Computed effective electron mass, minimum direct gap and ionisation energy for sheets that contain phosphorus

Below are effective electron mass, minimum direct gap and ionisation energy of 6 sheets that contain phosphorus. The values come from r2SCAN+D3(BJ) calculations run in GPAW 26.7.0.

| crystal | form | electron mass (mₑ) | minimum direct gap (eV) | ionisation energy (eV) |
|---|---|---|---|---|
| AsPTe3 | 2 layers | 0.090 | 0.7 | 4.58 |
| SiP2 | 2 layers | 0.256 | 1.5 | 5.75 |
| GeP | 2 layers | 0.289 | 1.5 | 5.36 |
| ZnPS3 | single layer | 0.293 | 2.9 | 6.33 |
| AgSbP2Se6 | 2 layers | 0.521 | 1.7 | 5.54 |
| SbPO4 | single layer | 2.211 | 5.2 | 6.98 |

The table shows a tendency for ionisation energy to follow minimum direct gap. Crystals with a larger minimum direct gap mostly have a higher ionisation energy. The tendency does not hold for AgSbP2Se6 and SiP2. Despite a larger minimum direct gap (1.7 eV against 1.5 eV), AgSbP2Se6 has a lower ionisation energy, 5.54 eV against 5.75 eV. At the top of the ionisation energy range is SbPO4 with 6.98 eV. At the bottom is AsPTe3 with 4.58 eV.